The following table collects calculated formation energy, minimum optical phonon frequency, band gap and maximum zone-centre phonon frequency without LO shift for 9 crystals that contain lithium. We obtain them with PBEsol in CP2K 2026.2.

| crystal | structure | formation energy (eV/atom) | min. optical phonon at Γ (cm⁻¹) | band gap (eV) | max. phonon at Γ, no LO shift (cm⁻¹) |
|---|---|---|---|---|---|
| LiClO4 | P4_2/nmc | -0.4791 | -51.7 | 4.859 | 1105.0 |
| Li2TiAl | Heusler | 0.1103 | 236.0 | 0.000 | 470.4 |
| LiAl2Pt | Heusler | -0.8223 | 196.2 | 0.000 | 426.8 |
| CaLiP | P-62m | -1.0531 | 151.0 | 1.250 | 401.5 |
| LiGaS2 | I-42d | -1.0647 | 109.2 | 2.863 | 388.3 |
| LiZnSn2 | P-3m1 | -0.1096 | 80.3 | 0.000 | 362.9 |
| LiCdPdSn | F-43m | -0.3912 | 116.9 | 0.000 | 297.7 |
| CsLiI2 | P-3m1 | -1.4800 | 49.8 | 3.216 | 237.8 |
| LiPb | Fd-3m | -0.1497 | 80.0 | 0.000 | 208.0 |

The lowest formation energy belongs to CsLiI2 (-1.4800 eV/atom), the highest formation energy to Li2TiAl (0.1103 eV/atom). When we move to crystals whose formation energy is higher, the band gap mostly becomes smaller. The tendency does not hold for LiClO4 and CaLiP. Although LiClO4 has a higher formation energy (-0.4791 eV/atom against -1.0531 eV/atom), its band gap is larger than that of CaLiP (4.859 eV against 1.250 eV). A negative value among the phonon frequencies signals an imaginary frequency. It follows that this form of the structure is not stable.